**Results: static permittivity, minimum direct gap and bulk modulus of crystals that contain caesium**

The table below lists the static permittivity, minimum direct gap and bulk modulus of 13 crystals that contain caesium, as calculated with PBE in VASP.

```
crystal            structure  static relative permittivity  minimum direct gap (eV)  bulk modulus (GPa)
CsHgF3      cubic perovskite                          14.9                    2.392               49.33
CsRbCd2F6              Fm-3m                          13.1                    3.191               54.31
CsRbF2                P4/mmm                          10.8                    5.172               22.79
CsF                rock salt                          10.5                    5.537               21.26
CsRbCl2               P4/mmm                           9.9                    4.907               15.51
Cs2GaAgF6              Fm-3m                           9.4                    2.663               40.56
CsCaF3      cubic perovskite                           9.3                    6.945               46.93
CsRbTiCl6              F-43m                           8.5                    2.238                9.71
Cs2GaAgCl6             P-3m1                           7.7                    2.362                9.65
Cs2S            antifluorite                           7.6                    2.502               13.49
CsSbH2O4                P2_1                           7.2                    2.838               15.28
CsRbPtCl6              F-43m                           6.8                    1.969                9.93
CsAsH2O4                P2_1                           6.6                    3.907               17.20
```

When the crystals are compared in pairs, the one with the higher bulk modulus usually also has the higher static permittivity. A counterexample is CsAsH2O4, whose bulk modulus (17.20 GPa) is higher than that of CsRbTiCl6 (9.71 GPa) but whose static permittivity (6.6) is lower than the value for CsRbTiCl6 (8.5).

For the subset of 6 crystals that contain fluorine, the average bulk modulus amounts to 39.20 GPa, whereas the other crystals average 12.97 GPa. The lowest bulk modulus was calculated for Cs2GaAgCl6, 9.65 GPa, whereas CsRbCd2F6 reaches the highest bulk modulus in the set, 54.31 GPa.